The table lists the formation energy and linear thermal expansion coefficient at 300 K of 9 crystals with the zinc-blende structure, calculated with PET-OMAD-S in UPET.

```
crystal  formation energy (eV/atom)  linear thermal expansion at 300 K (×10⁻⁶/K)
TaC                         −0.0676                                         1.70
SiC                         −0.2738                                         2.38
BeTe                        −0.3502                                         6.99
MgS                         −1.4199                                         5.17
BeS                         −1.1145                                         5.67
ZnS                         −0.8293                                         6.23
BeSe                        −0.8125                                         7.08
MgSe                        −1.2129                                         5.96
BN                          −1.3894                                         1.81
```

The formation energy shows no clear dependence on the linear thermal expansion coefficient at 300 K in these data. Crystals that contain beryllium (3 in the table) average 6.58 ×10⁻⁶/K in linear thermal expansion coefficient at 300 K, the remaining ones 3.88 ×10⁻⁶/K.